# The Fermi velocity and mean nearest-neighbour distance of crystals that contain gallium

For 6 crystals that contain gallium, the table gives the Fermi velocity and mean nearest-neighbour distance as calculated with OFR2 in VASP 6.6.1. The mean atomic mass is not a result of the calculations but follows from the formula.

\begin{tabular}{lrrrr}
\hline
crystal & structure & mean Fermi velocity (×10⁵ m/s) & mean atomic mass (u) & mean nearest-neighbour distance (Å) \\
\hline
GaSb & rock salt & 11.3 & 95.74 & 2.844 \\
GaAs & rock salt & 9.2 & 72.32 & 2.647 \\
GaCo & CsCl type & 2.6 & 64.33 & 2.452 \\
V2Ga & I4/mmm & 2.7 & 57.20 & 2.559 \\
GaP & rock salt & 8.1 & 50.35 & 2.551 \\
Ga2PN & P4/mmm & 5.4 & 46.11 & 2.362 \\
\hline
\end{tabular}

Crystals with a larger mean nearest-neighbour distance tend to have a higher Fermi velocity as well. A counterexample is GaCo, whose mean nearest-neighbour distance of 2.452 Å is larger than the 2.362 Å of Ga2PN, while its Fermi velocity, 2.6 ×10⁵ m/s, is lower than the 5.4 ×10⁵ m/s found for Ga2PN.